# Calculated density and volume per atom of crystals of space group P4/mmm

The following table gives density and volume per atom for 15 crystals of space group P4/mmm. The values were obtained from PBE calculations performed with the unnamed plane-wave code. Mean atomic mass is included as a quantity fixed by the formula, independent of the calculations.

```
crystal,density (g/cm³),volume per atom (Å³),mean atomic mass (u)
Mg6InAg,3.537,21.625,46.06
Li2TiMoO6,3.671,11.476,25.37
RbZn4As3,5.093,23.303,71.47
MgZnO2,5.100,9.904,30.42
Al2Rh,5.107,17.001,52.29
Sr2TiRuO6,5.698,12.246,42.02
BaSnSO2,5.748,18.495,64.02
Ba2ScSbO6,6.227,14.331,53.74
Y2Ga8Cu,6.377,18.916,72.65
Al2Ir,7.902,17.245,82.06
V3Cd8Pd,8.258,19.413,96.54
MnFeCoNi5,8.565,11.225,57.90
Mn6InAuC2,8.941,12.358,66.54
MnPd2Sb,9.585,16.871,97.38
Ti2CuPt,9.625,15.283,88.59
```

The density ranges from 3.537 g/cm³ for Mg6InAg to 9.625 g/cm³ for Ti2CuPt. Density and mean atomic mass broadly go together in this set, with a higher density usually matched by a higher mean atomic mass. The tendency does not hold for Ba2ScSbO6 compared with RbZn4As3. Although the density of Ba2ScSbO6 is higher, 6.227 g/cm³ as opposed to 5.093 g/cm³, its mean atomic mass of 53.74 u is lower than the 71.47 u of RbZn4As3. That RbZn4As3 is less dense than Ba2ScSbO6 while having heavier atoms is explained by the volume per atom alone. It amounts to 23.303 Å³ for RbZn4As3, whereas Ba2ScSbO6 has 14.331 Å³. Although their density is almost equal, at 5.093 g/cm³ for RbZn4As3 and 5.100 g/cm³ for MgZnO2, the two differ markedly in mean atomic mass: 71.47 u against 30.42 u.